Crystals that contain calcium, band gaps from calculation

The table lists the calculated band gaps of 6 crystals that contain calcium, obtained with LDA+U in Quantum ESPRESSO 7.5. Structural relaxation preceded the calculations and was done with r2SCAN. Mean atomic mass is fixed by the formula and needs no calculation.

| crystal | structure | mean atomic mass (u) | band gap (eV) |
|---|---|---|---|
| SrCaHf2O6 | Fm-3m | 58 | 3.65 |
| CaZrTiPbO6 | F-43m | 48 | 2.69 |
| Cs2CaV4O12 | P4/mmm | 37 | 2.49 |
| BaCaTi2O6 | Amm2 | 37 | 2.35 |
| SrCaZrTiO6 | F-43m | 36 | 2.61 |
| SrCaTi2O6 | Fm-3m | 32 | 2.12 |

A higher mean atomic mass tends to go with a larger band gap. Although the mean atomic mass of BaCaTi2O6 is higher than that of SrCaZrTiO6 (37 u against 36 u), its band gap is smaller (2.35 eV against 2.61 eV).